## Crystals that contain aluminium, minimum direct gaps

Calculated values, LDA in FLEUR: minimum direct gaps for 10 crystals that contain aluminium, one row per crystal. Before these runs, the structures were relaxed with PBE. The mean atomic mass is fixed by the formula, so it is not part of the calculated results.

| crystal | minimum direct gap (eV) | mean atomic mass (u) |
|---|---|---|
| ScAlGaN3 (Imm2) | 1.9 | 31 |
| ScAl2GaO6 (R3) | 4.1 | 26 |
| BaZrAl2O6 (P4/mmm) | 2.1 | 38 |
| Al3As2P (I-4m2) | 1.7 | 44 |
| LaYAl2O6 (Imm2) | 4.1 | 38 |
| AlGaO3 (R32) | 3.8 | 29 |
| Al2SbAs (P-4m2) | 0.6 | 63 |
| Al2AsP (P-4m2) | 1.4 | 40 |
| AlIn3O6 (R3) | 1.6 | 47 |
| Li2ScAlO4 (P-3m1) | 3.4 | 19 |

I split the table: the 6 crystals that contain oxygen average 3.2 eV in minimum direct gap, the remaining ones 1.4 eV. I see a tendency for the minimum direct gap to be smaller where the mean atomic mass is higher. LaYAl2O6 and Li2ScAlO4 do not fit the trend: mean atomic mass 38 u against 19 u, yet minimum direct gap 4.1 eV against 3.4 eV, so the minimum direct gap of LaYAl2O6 is larger. These calculations don't tell me whether all of these crystals can actually be made. Some exist only on paper.